The table below lists the density and mean nearest-neighbour distance of 16 crystals that contain lead, calculated with PBEsol in VASP 6.6.1. The mean atomic mass is not a result of the calculations. It follows directly from the chemical formula.

```json
[
  {"crystal": "Sr3PbF8 (C2/m)", "density (g/cm³)": 5.30, "mean nearest-neighbour distance (Å)": 2.4988, "mean atomic mass (u)": 51.84},
  {"crystal": "AgPbBO4 (I-4)", "density (g/cm³)": 6.73, "mean nearest-neighbour distance (Å)": 1.6818, "mean atomic mass (u)": 55.70},
  {"crystal": "Be3PbSe2S2 (R3m)", "density (g/cm³)": 5.00, "mean nearest-neighbour distance (Å)": 2.2431, "mean atomic mass (u)": 57.04},
  {"crystal": "SiSnPb2O8 (P2)", "density (g/cm³)": 8.17, "mean nearest-neighbour distance (Å)": 1.9171, "mean atomic mass (u)": 57.43},
  {"crystal": "SiPbC2 (P-4m2)", "density (g/cm³)": 7.84, "mean nearest-neighbour distance (Å)": 2.0086, "mean atomic mass (u)": 64.83},
  {"crystal": "TiSnPb2O6 (P4mm)", "density (g/cm³)": 8.53, "mean nearest-neighbour distance (Å)": 2.0492, "mean atomic mass (u)": 67.70},
  {"crystal": "Si2Ge4SnPb (P3m1)", "density (g/cm³)": 5.49, "mean nearest-neighbour distance (Å)": 2.4825, "mean atomic mass (u)": 84.07},
  {"crystal": "Au2PdPbO4 (I-4m2)", "density (g/cm³)": 11.55, "mean nearest-neighbour distance (Å)": 2.1675, "mean atomic mass (u)": 96.44},
  {"crystal": "Li2GePbTe4 (I-4)", "density (g/cm³)": 4.91, "mean nearest-neighbour distance (Å)": 2.7075, "mean atomic mass (u)": 100.51},
  {"crystal": "Sn2PbSe3 (P-3m1)", "density (g/cm³)": 6.99, "mean nearest-neighbour distance (Å)": 2.9870, "mean atomic mass (u)": 113.59},
  {"crystal": "SiPb (rock salt)", "density (g/cm³)": 8.06, "mean nearest-neighbour distance (Å)": 2.8935, "mean atomic mass (u)": 117.64},
  {"crystal": "GePb3C2 (Imm2)", "density (g/cm³)": 8.93, "mean nearest-neighbour distance (Å)": 2.3749, "mean atomic mass (u)": 119.71},
  {"crystal": "Sn2Pb3Se5 (R-3m)", "density (g/cm³)": 7.55, "mean nearest-neighbour distance (Å)": 3.0121, "mean atomic mass (u)": 125.39},
  {"crystal": "SnPb3TeSe2S (Pmmm)", "density (g/cm³)": 7.73, "mean nearest-neighbour distance (Å)": 2.9944, "mean atomic mass (u)": 132.24},
  {"crystal": "Pb3C (Pm)", "density (g/cm³)": 9.27, "mean nearest-neighbour distance (Å)": 2.4849, "mean atomic mass (u)": 158.40},
  {"crystal": "SnPb (F222)", "density (g/cm³)": 9.30, "mean nearest-neighbour distance (Å)": 3.0922, "mean atomic mass (u)": 162.95}
]
```

The mean nearest-neighbour distance ranges from 1.6818 Å for AgPbBO4 to 3.0922 Å for SnPb. The mean atomic mass and the mean nearest-neighbour distance broadly move together. A crystal with a higher mean atomic mass will usually have a larger mean nearest-neighbour distance, though not always.

The trend does not hold everywhere. Compare TiSnPb2O6 and Sr3PbF8, with a mean atomic mass of 67.70 u and 51.84 u respectively. Although TiSnPb2O6 has the higher mean atomic mass, its mean nearest-neighbour distance of 2.0492 Å is smaller than the 2.4988 Å found for Sr3PbF8. Another pair that breaks the pattern is Pb3C and Sn2PbSe3. Although Pb3C has the higher mean atomic mass, at 158.40 u compared with 113.59 u, its mean nearest-neighbour distance of 2.4849 Å is smaller than that of Sn2PbSe3, which is 2.9870 Å.